**The formation energy and volume per atom of selected crystals of space group P6_3/mmc, as calculated**

The data set covers 12 crystals of space group P6_3/mmc. For each of them the formation energy and volume per atom were calculated in MACE with MACE-MPA-0, and the results are listed in the table.

```
crystal,formation energy (eV/atom),volume per atom (Å³)
Li2GeC,0.7368,12.3
Al3Si,0.1091,15.5
CoSi,0.0583,14.9
Zr3Hf,-0.0005,23.2
NbCo2,-0.1567,12.8
GdScIn,-0.3480,26.5
Zr3Pt,-0.4193,20.5
MnNiSi,-0.4601,11.5
ZrNi2Sn,-0.5553,16.1
SrVS3,-1.2753,21.0
BaVS3,-1.3621,22.0
KLiO,-1.4414,14.2
```

- Of all entries, GdScIn has the largest volume per atom, at 26.5 Å³, while MnNiSi has the smallest volume per atom, at 11.5 Å³.
- No clear trend connects the volume per atom with the formation energy here.
- Averaged over the 3 crystals that contain silicon, the volume per atom is 14.0 Å³. For the remaining crystals the mean is 18.7 Å³.